The following mean nearest-neighbour distance and formation energy of 9 crystals that contain aluminium were calculated with UPET at the PET-OMat-S level.

| crystal | structure | mean nearest-neighbour distance (Å) | formation energy (eV/atom) |
|---|---|---|---|
| SrAlGe | P-6m2 | 2.81 | -0.47 |
| TiAl | P-3m1 | 2.80 | -0.15 |
| Sc2AlAs3 | Immm | 2.68 | -0.90 |
| Al6NiPt3Ru2 | Cm | 2.59 | -0.86 |
| HfAlNi | P-62m | 2.56 | -0.64 |
| AlIn3As3P | R3m | 2.56 | -0.29 |
| AlGa2In3As6 | P3m1 | 2.55 | -0.28 |
| Ta3AlCo6Ir2 | Cm | 2.44 | -0.25 |
| YSc4AlInN7 | Imm2 | 2.22 | -1.41 |

In this set, mean nearest-neighbour distances and formation energies vary without any clear connection. The formation energy ranges from -1.41 eV/atom for YSc4AlInN7 to -0.15 eV/atom for TiAl.